**Calculated band gap and electron affinity for films with (110) faces that contain oxygen**

The table below lists band gap and electron affinity for 15 films with (110) faces that contain oxygen, calculated with PBE in Quantum ESPRESSO.

\begin{tabular}{lrrrr}
\hline
crystal & crystal structure & film & band gap (eV) & electron affinity (eV) \\
\hline
Ba2CaOsO6(110) & Fm-3m & 6.0 Å & 0.16 & 3.0 \\
Zn2CdO3(110) & – & 10 Å, Cd at the surface & 0.38 & 4.9 \\
NbNO(110) & I4\_1md & 4.2 Å & 1.09 & 4.5 \\
ZnO(110) & zinc blende & 6.5 Å & 1.37 & 4.6 \\
Zn3SO2(110) & Cmc2\_1 & 15.5 Å & 1.56 & 4.8 \\
Hf2Sn3O10(110) & – & 7 Å, Hf at the surface & 1.69 & 4.3 \\
Zr2Sn3O10(110) & – & 7 Å, Zr at the surface & 1.88 & 4.0 \\
LaSO(110) & Cmce & 5.4 Å & 2.12 & 2.0 \\
Si5S8O2(110) & – & 10 Å, O at the surface & 3.08 & 4.4 \\
Mg2SO(110) & P4/mmm & 9.7 Å & 3.15 & 2.4 \\
Si2N2O(110) & Cmc2\_1 & 18.9 Å & 3.71 & 3.0 \\
MgCO3(110) & Pnma & 7.0 Å & 3.79 & 2.7 \\
Y2Si2SeO6(110) & – & 11 Å, Se at the surface & 3.93 & 2.5 \\
CaSeO3(110) & Pnma & 7.8 Å & 4.09 & 2.0 \\
LiBO2(110) & I-42d & 6.0 Å & 5.35 & 1.1 \\
\hline
\end{tabular}

At the top of the electron affinity range is Zn2CdO3(110) with 4.9 eV. At the bottom is LiBO2(110) with 1.1 eV. The table shows a tendency for electron affinity to be smaller where band gap is larger. Zn3SO2(110) and Ba2CaOsO6(110) run against this tendency. Zn3SO2(110) has the larger band gap, 1.56 eV against 0.16 eV, yet its electron affinity is larger: 4.8 eV against 3.0 eV. Another exception: MgCO3(110) has a larger band gap than LaSO(110) (3.79 eV versus 2.12 eV), while its electron affinity is larger (2.7 eV versus 2.0 eV). The 3 entries that contain zinc have an average electron affinity of 4.8 eV, compared with 3.0 eV for all other entries.